Density and mean nearest-neighbour distance for crystals that contain oxygen

Calculations with r2SCAN in VASP provided the density and mean nearest-neighbour distance for the 15 crystals that contain oxygen in the following table.

\begin{tabular}{lrrr}
\hline
crystal & structure & density (g/cm³) & mean nearest-neighbour distance (Å) \\
\hline
ZrTiFe2Pb2Bi2O12 & C2 & 7.683 & 2.00 \\
VWO4 & Pnc2 & 7.658 & 1.95 \\
TaAlO4 & Cmmm & 7.285 & 1.94 \\
Zr3Hf3N4O6 & Cm & 7.104 & 2.08 \\
Ag2O3 & Pn-3m & 6.916 & 2.17 \\
CaTaNO2 & P4mm & 6.606 & 2.02 \\
Y3Sc3Ta2O14 & C2 & 5.952 & 2.05 \\
ZnCdO2 & Cmmm & 5.930 & 2.02 \\
BaSrMn2O6 & P-6m2 & 5.442 & 2.08 \\
La2O3 & P6/mmm & 4.737 & 2.46 \\
Al3InP2O10 & P1 & 4.224 & 1.67 \\
Si2SnO6 & C2/c & 4.110 & 1.66 \\
LiV2O5 & Pmmn & 3.412 & 1.78 \\
Na2O & rutile & 2.096 & 2.28 \\
LiO & P4\_2/mnm & 1.998 & 1.71 \\
\hline
\end{tabular}

The density ranges from 1.998 g/cm³ for LiO to 7.683 g/cm³ for ZrTiFe2Pb2Bi2O12. No clear connection between mean nearest-neighbour distance and density appears in these data.